## Table of formation energy and Debye temperature for crystals that contain cadmium

This table holds calculated formation energy and Debye temperature for 7 crystals that contain cadmium. The calculations used PET-OMat-S+D3(BJ) and were run in UPET. The mean atomic mass in the table is not a result of the calculations. It follows from the formula of each crystal.

```
crystal,structure,formation energy (eV/atom),mean atomic mass (u),elastic Debye temperature (K)
Cd2As3P,C2,-0.001,80,211.50
Na2CdSe2,Ibam,-0.879,63,187.79
ZnCd4HgSe5S,P1,-0.517,95,181.51
Cd8TeSe6S,F-43m,-0.531,96,173.80
Cd4TeSe2S,P-42m,-0.518,96,169.51
Mg2Cd2HgTe2Se3,P1,-0.615,97,167.58
Cd2HgTe2S,Imm2,-0.314,119,148.16
```

The Debye temperature and the mean atomic mass tend to move in opposite directions in this set. Cd2As3P does not follow this: its Debye temperature is higher than that of Na2CdSe2 (211.50 K against 187.79 K), yet its mean atomic mass is higher (80 u against 63 u). The 4 crystals that contain tellurium have a mean Debye temperature of 164.76 K, the others a mean of 193.60 K. In this set, Cd2As3P has the highest Debye temperature and Cd2HgTe2S the lowest Debye temperature, with values of 211.50 K and 148.16 K.